### Calculated work function and surface energy for films with (100) faces

The table below lists the work function and surface energy of 12 films with (100) faces, calculated with PBE in Quantum ESPRESSO 7.5.

| crystal | crystal structure | film | work function (eV) | surface energy (J/m²) |
|---|---|---|---|---|
| Mg3Zn2O5(100) | C2/m | 4.4 Å | 5.101 | 2.268 |
| TiTaSi2(100) | Cmmm | 8.9 Å | 4.061 | 1.974 |
| TiMoN(100) | I-4m2 | 6.4 Å | 3.852 | 1.835 |
| Y2AlSi2(100) | Immm | 8.2 Å | 3.659 | 1.410 |
| HfPtGe2(100) | Pmn2_1 | 7.7 Å | 4.358 | 1.323 |
| Ni3Sb(100) | Pmmn | 8.6 Å | 4.672 | 1.148 |
| GaBP2(100) | P-4m2 | 8.8 Å | 4.773 | 0.886 |
| SrSnN2(100) | P4/nmm | 6.0 Å | 3.594 | 0.863 |
| Mg4ZnPd(100) | C2/m | 5.1 Å | 3.528 | 0.708 |
| SiSn(100) | I-4m2 | 10.7 Å | 4.288 | 0.547 |
| LiIn4Cu(100) | I422 | 6.7 Å | 3.942 | 0.454 |
| TaNbSe8(100) | P422 | 12.0 Å | 5.203 | 0.075 |

Of all the crystals listed, TaNbSe8(100) comes out with the largest work function (5.203 eV), while Mg4ZnPd(100) has the smallest (3.528 eV). The surface energy does not follow the work function in any clear way here.